The table lists the formation energy, elastic constant C44 and transverse speed of sound of 9 crystals that contain sulfur. All values were calculated with PET-MAD-S 1.6 in UPET.

```
crystal    structure  formation energy (eV/atom)  C44 (GPa)  transverse speed of sound (km/s)
Li3NbS4        P-43m                      -1.325        1.2                               1.4
Pb5Te4S       I4/mmm                      -0.527        9.7                               1.6
ZnAg2SiS4        I-4                      -0.639       15.2                               1.8
SnPb3SeS3      Pm-3m                      -0.613       15.8                               1.9
In4Se3S3         R32                      -0.688       16.6                               2.0
BeAg2SnS4        I-4                      -0.578       23.9                               2.1
MgPbS2        P4/mmm                      -1.019       25.1                               2.5
NaLuSeS       I4_1md                      -1.973       32.4                               2.6
B2TeS2        I4_1md                      -0.247       64.8                               3.9
```

The transverse speed of sound ranges from 1.4 km/s for Li3NbS4 to 3.9 km/s for B2TeS2. Sorted by elastic constant C44, the crystals fall in exactly the same order as sorted by transverse speed of sound.